Listed below are 18 crystals of three elements with their minimum optical phonon frequency, volume per atom and transverse speed of sound, all calculated in UPET with PET-MAD-S 1.6.

```
crystal            min. optical phonon at Γ (cm⁻¹)  volume per atom (Å³)  transverse speed of sound (km/s)
AlGa5N6 (Cm)                                125.73                  11.2                             4.465
MgSiO3 (R-3c)                               125.93                  10.5                             4.424
Be5TeS4 (I-4m2)                              95.23                  15.9                             4.209
YInN2 (P4/mmm)                              121.28                  13.7                             3.913
Si8Ge7C (C2)                                101.50                  19.5                             3.850
Al5SbP4 (Imm2)                               73.73                  22.1                             3.825
HfWN (Cm)                                    86.58                  13.4                             2.756
ScGaP2 (R-3m)                               118.04                  18.0                             2.564
Al2CuAg (P3m1)                               75.02                  15.1                             2.498
Sc2SnSe4 (I-4m2)                             43.96                  25.3                             2.466
SrAl2Ga2 (P-3m1)                             89.03                  24.0                             2.204
Zn2TeSe (P3m1)                               51.00                  25.6                             2.187
TaRe2Mo (P2/m)                               75.28                  15.6                             2.133
LaIr3Pb2 (P6/mmm)                           −64.04                  21.1                             2.084
LiSbTe2 (R-3m)                               14.69                  28.3                             1.884
CuAg2Sn (Pmn2_1)                             67.42                  17.3                             1.540
WPbO4 (I4_1/amd)                             27.87                  17.3                             1.539
AuSn2Bi (P-3m1)                              33.93                  27.5                             1.369
```

The largest volume per atom is found for LiSbTe2 and the smallest for MgSiO3, with 28.3 Å³ and 10.5 Å³. As a rule, the volume per atom is smaller where the minimum optical phonon frequency is higher, with some exceptions. SrAl2Ga2 has a higher minimum optical phonon frequency than WPbO4 (89.03 cm⁻¹ against 27.87 cm⁻¹). Its volume per atom, at 24.0 Å³, is nevertheless larger than the 17.3 Å³ of WPbO4. For the 3 crystals that contain nitrogen, the mean volume per atom comes to 12.8 Å³. For the others it comes to 20.2 Å³. Negative entries in the phonon table stand for imaginary frequencies. An imaginary frequency indicates that the structure, as given, is not stable.